Computed mean nearest-neighbour distance and band gap for crystals of space group P1

Below are mean nearest-neighbour distance and band gap of 8 crystals of space group P1. The values come from PBE calculations run in VASP 6.6.1. Atomic masses were taken from the formulas. They are not calculation output.

| crystal | mean nearest-neighbour distance (Å) | mean atomic mass (u) | band gap (eV) |
|---|---|---|---|
| Ba2SeS3 | 2.5293 | 75 | 1.2 |
| Ga7Sb3As2P2 | 2.4758 | 76 | 0.2 |
| Mg2Zn2TeSeS2 | 2.4527 | 56 | 1.4 |
| Al5SbAsP3 | 2.4260 | 42 | 1.4 |
| In5BAs4P2 | 2.3850 | 79 | 0.0 |
| Ta3Nb3P2N4 | 2.2766 | 78 | 0.0 |
| Y2Al2GaInN6 | 1.9985 | 42 | 2.3 |
| AlGa2In3N6 | 1.9920 | 50 | 0.8 |

Similar mean atomic mass does not mean similar band gap. Ba2SeS3: 75 u, 1.2 eV. Ga7Sb3As2P2: 76 u, 0.2 eV. The table shows band gap falling as mean atomic mass rises. Crystals with a higher mean atomic mass mostly have a smaller band gap. An exception: Ba2SeS3 has a higher mean atomic mass than AlGa2In3N6 (75 u, 50 u), while its band gap of 1.2 eV is larger than the 0.8 eV of AlGa2In3N6. Averaged over the 4 crystals that contain phosphorus, band gap is 0.4 eV. Over the remaining crystals it is 1.4 eV.

As usual for PBE, the band gaps here are likely smaller than measured ones.